A table of transverse speed of sound, lattice parameter c and elastic constant C33 for crystals of space group I-42d

The transverse speed of sound, lattice parameter c and elastic constant C33 of 15 crystals of space group I-42d were calculated with r2SCAN in GPAW 26.7.0, and the results are collected in the following table.

```
crystal	transverse speed of sound (km/s)	c (Å)	C33 (GPa)
MgSiP2	4.1	10.2023	88.3
AgInTe2	1.6	12.8057	53.4
GaCuS2	3.0	10.5506	119.7
TlAgS2	1.4	11.6798	63.4
GaAuTe2	1.7	12.2597	70.0
CdSnAs2	2.1	12.0186	75.9
NaAlTe2	1.5	10.5924	21.1
ZnSiP2	4.2	10.4722	149.2
SnS2	1.5	9.9459	30.8
CdSnP2	2.6	11.5879	91.2
CdGeAs2	2.4	11.3013	82.0
MgSiAs2	3.0	10.7057	78.0
GaAlAs2	3.2	11.3678	117.9
GeS2	2.3	9.0282	45.0
ZnSnAs2	2.6	11.7482	96.5
```

The transverse speed of sound and the elastic constant C33 tend to rise together: where the transverse speed of sound is higher, the elastic constant C33 is usually higher too. A case that runs against it is MgSiP2, whose transverse speed of sound of 4.1 km/s exceeds the 3.0 km/s of GaCuS2, while its elastic constant C33 of 88.3 GPa is lower than the value for GaCuS2, 119.7 GPa. The transverse speed of sound ranges from 1.4 km/s for TlAgS2 up to 4.2 km/s for ZnSiP2.